# Elastic constant C12 and longitudinal speed of sound across a set of crystals that contain fluorine

What follows is a table of 9 crystals that contain fluorine together with their elastic constant C12 and longitudinal speed of sound. The values are not measured but calculated, using PET-MAD-S 1.6 as implemented in UPET 0.3.1. Unlike the other columns, the mean atomic mass requires no calculation of this kind, since it is fixed by the formula alone.

| crystal | structure | C12 (GPa) | mean atomic mass (u) | longitudinal speed of sound (km/s) |
|---|---|---|---|---|
| CaSiF6 | Fm-3m | 14 | 22.8 | 6.579 |
| BaCdBiF | P4/nmm | 14 | 119.4 | 2.813 |
| CsSrF3 | cubic perovskite | 16 | 55.5 | 4.138 |
| KAlF4 | I-4m2 | 26 | 23.7 | 4.010 |
| Na2ClF | P4/mmm | 27 | 25.1 | 5.062 |
| H4NF | P6_3mc | 31 | 6.2 | 6.178 |
| BaGaGeF | P4/nmm | 33 | 74.7 | 3.532 |
| LuYSe2F2 | R-3m | 45 | 76.6 | 4.388 |
| RbLuF4 | R-3m | 54 | 56.1 | 4.100 |

A tendency can be seen between the two properties, in that a higher longitudinal speed of sound usually comes with a lower mean atomic mass. Compare LuYSe2F2 and KAlF4. Although the longitudinal speed of sound of LuYSe2F2 is higher (4.388 km/s against 4.010 km/s), its mean atomic mass (76.6 u) is higher than the 23.7 u of KAlF4. The highest longitudinal speed of sound in the table belongs to CaSiF6 and the lowest to BaCdBiF, the two values being 6.579 km/s and 2.813 km/s.